We calculated the band gaps of 11 crystals with the zinc-blende structure. The method was PBEsol, and the runs were done in FLEUR. One point on the geometry. The structures come from an earlier relaxation with r2SCAN. The mean atomic mass needs no calculation of this kind. You can read it off the formula.

```
crystal	band gap (eV)	mean atomic mass (u)
GeSn	0.00	95.7
PdGe	0.00	89.5
PtSb	0.00	158.4
InN	0.00	64.4
CdTe	0.55	120.0
ZnSe	1.18	72.2
YSb	1.40	105.3
AlP	1.46	29.0
GaN	1.68	41.9
AlN	3.19	20.5
BN	4.28	12.4
```

Now compare the mean atomic mass with the band gap. Crystals whose mean atomic mass is higher mostly have a smaller band gap. This is a tendency, not a strict rule. YSb and InN break the pattern. The mean atomic mass of YSb is higher: 105.3 u against 64.4 u. But its band gap is larger: 1.40 eV against 0.00 eV. Go down a group with one element: BN 4.28 eV, AlN 3.19 eV, GaN 1.68 eV, InN 0.00 eV. The band gap falls steadily along the way.